Crystals that contain iron: net spin moments per atom

Calculated data: net spin moments per atom of 18 crystals that contain iron. Method: PBEsol. Program: SIESTA 5.4.2. The crystal structures come from an earlier relaxation with PBE. Unlike the other columns, the mean atomic mass is derived from the formula.

```
crystal	structure	mean atomic mass (u)	net moment per atom (μB)
Fe7Co5Ni2	Cmmm	57.35	2.13
Mn4Fe3Co4Ni4Cu	I4mm	57.58	1.96
Fe4O5	Cmcm	33.71	1.90
Fe2Co2Ni	Imm2	57.65	1.82
MnFeNiPt	Pmmm	91.14	1.81
Mn4FeCo4Ni4Cu3	I4mm	58.55	1.31
Fe2NiPdPt2	P1	111.16	1.29
TiFe2O4	spinel	31.94	1.14
Fe3Mo3Ge2	Pmmm	75.08	0.77
Na2FeCoO4	P-3m1	28.09	0.61
FeNi4Ru3	R-3m	74.23	0.57
Rb2LiFeF6	P-3m1	34.77	0.50
ZrFe3Mo3Si6	Cmm2	55.01	0.50
NaFe2S4	P2/m	37.56	0.43
FeCoB2	Pmn2_1	34.10	0.28
HfTiFe2H2	Amm2	56.68	0.09
InFeO3	R-3	43.73	0.00
CdFeTe2	P-4m2	105.86	0.00
```

- Similar net spin moment per atom does not mean similar mean atomic mass here. Fe2Co2Ni and MnFeNiPt have 1.82 μB and 1.81 μB, but 57.65 u and 91.14 u.
- No clear trend connects net spin moment per atom with mean atomic mass for these crystals.
- Crystals that contain nickel number 7. On average their net spin moment per atom is 1.56 μB. For the remaining crystals it is 0.57 μB.